For 13 point defects in crystals that contain germanium I computed the defect formation energy, maximum shift of a host atom and outward shift of the neighbours with rVV10 in the unnamed plane-wave code, and the results are collected in the table below.

| crystal | crystal structure | defect | defect formation energy (eV) | max. shift of a host atom (Å) | mean outward shift of neighbours (Å) |
|---|---|---|---|---|---|
| GeS2 | Ibam | S vacancy, −2.4% biaxial strain in the (001) plane, cell of 35 atoms | 1.2 | 0.377 | −0.1 |
| Ge4Se3S | Pm | Se-on-Ge antisite (site 3 of 4), cell of 32 atoms | 1.7 | 0.548 | 0.3 |
| Ge4TeSeS2 | Pm | Ge vacancy (site 1 of 4), cell of 31 atoms | 1.0 | 0.211 | −0.1 |
| GeSnO2 | P4/nmm | Ge vacancy, cell of 31 atoms | 1.6 | 0.247 | 0.2 |
| Ge2As2Te5 | P-3m1 | Te-on-Ge antisite, cell of 36 atoms | 1.0 | 0.127 | 0.1 |
| GeBi3SbSe7 | P3m1 | Ge-on-Se antisite (site 7 of 7), cell of 36 atoms | 2.0 | 0.120 | −0.1 |
| Ge3SnTeSe3 | Pm | Sn vacancy, cell of 31 atoms | 1.5 | 0.309 | 0.0 |
| GeBi2Sb2Te7 | P3m1 | Sb-on-Ge antisite, cell of 48 atoms | 0.5 | 0.110 | 0.1 |
| ScGeSbTe4 | R3m | Sc-on-Sb antisite, cell of 28 atoms | −2.5 | 0.261 | −0.2 |
| Cr2SiGeTe6 | R3 | Cr vacancy (site 2 of 2), cell of 29 atoms | 1.8 | 0.119 | 0.1 |
| Sc2Ge2Te5 | P-3m1 | Ge vacancy, cell of 35 atoms | 0.4 | 0.305 | 0.0 |
| GeBiSb3Te7 | P3m1 | Bi-on-Te antisite (site 6 of 7), cell of 36 atoms | 1.1 | 0.058 | 0.0 |
| GeSiC2 | P-6m2 | Ge vacancy, cell of 35 atoms | 7.0 | 0.127 | −0.1 |

The maximum shift of a host atom spans from 0.058 Å for the Bi-on-Te antisite in GeBiSb3Te7 up to 0.548 Å for the Se-on-Ge antisite in Ge4Se3S. Sorting by maximum shift of a host atom tells little about the defect formation energy here, as the two do not appear to be related. For the 3 crystals that contain sulfur, the mean maximum shift of a host atom is 0.379 Å. The rest of the table averages 0.178 Å.